### Calculated lattice parameter c, bulk modulus and elastic constant C13 for crystals of space group P-31m

We calculated lattice parameter c, bulk modulus and elastic constant C13 for 7 crystals of space group P-31m. The runs used LDA in CP2K 2026.2. Results are in the table.

| crystal | c (Å) | bulk modulus (GPa) | C13 (GPa) |
|---|---|---|---|
| ScI3 | 6.6575 | 15.09 | 4 |
| InGeTe3 | 7.0166 | 28.92 | 14 |
| AsI3 | 6.7104 | 13.83 | 4 |
| GaGeTe3 | 6.9614 | 29.01 | 12 |
| BiI3 | 6.7777 | 12.41 | 6 |
| SbI3 | 6.7458 | 13.11 | 6 |
| GeSn2Se6 | 5.9452 | 38.38 | 20 |

Crystals with a higher elastic constant C13 mostly have a higher bulk modulus as well. An exception: BiI3 has a higher elastic constant C13 than ScI3 (6 GPa, 4 GPa), but a lower bulk modulus (12.41 GPa, 15.09 GPa).